Films with (11-20) faces, calculated mean nearest-neighbour distance, density of states near the Fermi level and surface energy

Listed: 11 films with (11-20) faces, with their mean nearest-neighbour distance, density of states near the Fermi level and surface energy from PBEsol calculations in VASP.

\begin{tabular}{lrrrrr}
\hline
crystal & crystal structure & film & mean nearest-neighbour distance (Å) & DOS within 0.2 eV of the Fermi level (states/eV per atom) & surface energy (J/m²) \\
\hline
RhRu(11-20) & R-3m & 4.0 Å & 2.4941 & 1.490 & 3.031 \\
CoPt(11-20) & WC type & 6.7 Å & 2.4634 & 1.380 & 2.462 \\
La2Ni2I(11-20) & P-6m2 & 6.1 Å & 2.7500 & 1.047 & 1.008 \\
AlNi(11-20) & P3m1 & 8.2 Å & 2.3587 & 0.742 & 1.708 \\
BaPtSb(11-20) & P-6m2 & 11.3 Å & 2.8601 & 0.642 & 0.812 \\
Mg2ZnNiSn2(11-20) & R3m & 6.5 Å & 2.5981 & 0.497 & 0.991 \\
Cd2NF(11-20) & R-3m & 5.2 Å & 2.2505 & 0.479 & 1.065 \\
CuAuSnBi(11-20) & P3m1 & 8.7 Å & 2.6576 & 0.439 & 0.709 \\
Ag(11-20) & R-3m & 5.7 Å & 2.7595 & 0.368 & 1.186 \\
MgBi(11-20) & WC type & 9.1 Å & 3.0081 & 0.339 & 0.309 \\
LiMoC2(11-20) & R-3m & 7.7 Å & 1.9469 & 0.269 & 0.798 \\
\hline
\end{tabular}

Density of states near the Fermi level: maximum 1.490 states/eV per atom (RhRu(11-20)), minimum 0.269 states/eV per atom (LiMoC2(11-20)). In most cases, the crystal with the higher density of states near the Fermi level also has the higher surface energy. This does not hold for BaPtSb(11-20) and Ag(11-20). The density of states near the Fermi level of BaPtSb(11-20), 0.642 states/eV per atom, exceeds the 0.368 states/eV per atom of Ag(11-20), but the surface energy of BaPtSb(11-20) is lower: 0.812 J/m² against 1.186 J/m².